### Calculated gap between filled and empty levels and defect formation energy of point defects in crystals that contain tellurium

VASP was used with PBE to calculate the gap between filled and empty levels and defect formation energy of the 17 point defects in crystals that contain tellurium tabulated below.

```
crystal       crystal structure                                                                       defect  gap between filled and empty levels (eV)  defect formation energy (eV)
MgTe                   wurtzite                                             O interstitial, cell of 37 atoms                                      1.76                         -1.32
Zn4TeSe3                  P-43m                                          Zn-on-Se antisite, cell of 32 atoms                                      0.97                          3.13
Zn4TeSe2S                  P3m1                                                 Te vacancy, cell of 31 atoms                                      0.81                          2.45
ZnTe                      I-4m2   Zn-on-Te antisite, −1% biaxial strain in the (001) plane, cell of 32 atoms                                      0.72                          3.99
TeSe5                        P1                                   Se vacancy (site 2 of 5), cell of 29 atoms                                      0.34                          0.94
BiSb3Te3Se3                   –                  Se vacancy (next to 2 Bi and 4 Sb), sheet, cell of 19 atoms                                      0.32                          1.82
ZnCd4TeSe4                  R3m                                   Se vacancy (site 3 of 4), cell of 29 atoms                                      0.25                          2.67
Pb4Te2SeS                  C2/m             Se-on-Pb antisite (next to 1 S, 2 Se and 3 Te), cell of 32 atoms                                      0.23                          1.81
NaAgTe                   P4/nmm                                            Te interstitial, cell of 25 atoms                                      0.18                          1.73
Li3SbTe4                  P-43m                                          Te-on-Sb antisite, cell of 32 atoms                                      0.08                          1.12
Sn4Te2SeS                  P2/m  S-on-Se antisite, −1.5% biaxial strain in the (001) plane, cell of 32 atoms                                      0.00                          0.08
CdPbTeSe                    R3m       Pb vacancy, −0.5% biaxial strain in the (0001) plane, cell of 27 atoms                                      0.00                          1.61
ZnCd4Te3S2                  R3m                          Cd vacancy (next to 1 S and 3 Te), cell of 29 atoms                                      0.00                          2.19
Ba4In2Te2S5              P4/mbm                                                 In vacancy, cell of 25 atoms                                      0.00                          4.27
CaTe                  rock salt                                                 Ca vacancy, cell of 31 atoms                                      0.00                          1.91
Ge3SnTe2Se2                  Pm                            Sn-on-Te antisite (6-fold site), cell of 32 atoms                                      0.00                          1.43
Sb2As2Te3Se3                  –                  Sb vacancy (next to 3 Se and 2 Te), sheet, cell of 29 atoms                                      0.00                          1.24
```

There is no discernible trend connecting defect formation energy with gap between filled and empty levels in this set. Of the crystals in the table, 5 contain zinc. Their mean defect formation energy is 2.89 eV, whereas the others average 1.39 eV.

Only neutral defects are included. Their energies are for atoms exchanged with the pure elements.